## Formation energy, volume per atom and band gap on the k-point mesh in a set of crystals of four elements

For 12 crystals of four elements, the formation energy, volume per atom and band gap on the k-point mesh were calculated with PBE+U, using VASP, and the results are collected in the following table. Gaps under 0.1 eV are given as zero.

```
crystal               formation energy (eV/atom)  volume per atom (Å³)  gap on the k-point mesh (eV)
SrEuGd4O8 (Pmc2_1)                        -3.625                 15.56                          1.64
GdTbP2O8 (I-4m2)                          -3.487                 12.57                          5.76
BaGd2PbO5 (P4/mbm)                        -2.809                 16.83                          0.58
Ba2GdBiO6 (Fm-3m)                         -2.802                 16.83                          1.84
Ca4VMn2O10 (I4/mmm)                       -2.728                 11.60                          0.00
Ca4Fe6ReO16 (Fmm2)                        -2.209                 17.51                          0.68
Cr3GaCu2O8 (R-3m)                         -1.899                 10.80                          0.00
Gd3MnGaS7 (P6_3)                          -1.818                 21.41                          1.07
Cr3FeAg4O8 (R-3m)                         -1.439                 11.82                          0.69
Eu2Ni12As4P3 (P-6)                        -0.537                 13.65                          0.00
Eu2In16Pt3Rh4 (Cmmm)                      -0.402                 22.63                          0.00
EuAlAu3Ge6 (R-3c)                         -0.156                 20.52                          0.00
```

A tendency can be seen in the table: a larger band gap on the k-point mesh mostly comes with a lower formation energy. Not every pair follows this pattern. For Cr3FeAg4O8 the band gap on the k-point mesh is 0.69 eV and for Ca4VMn2O10 it is 0.00 eV, so Cr3FeAg4O8 has the larger band gap on the k-point mesh, yet the formation energy of Cr3FeAg4O8, -1.439 eV/atom, is higher than the -2.728 eV/atom of Ca4VMn2O10.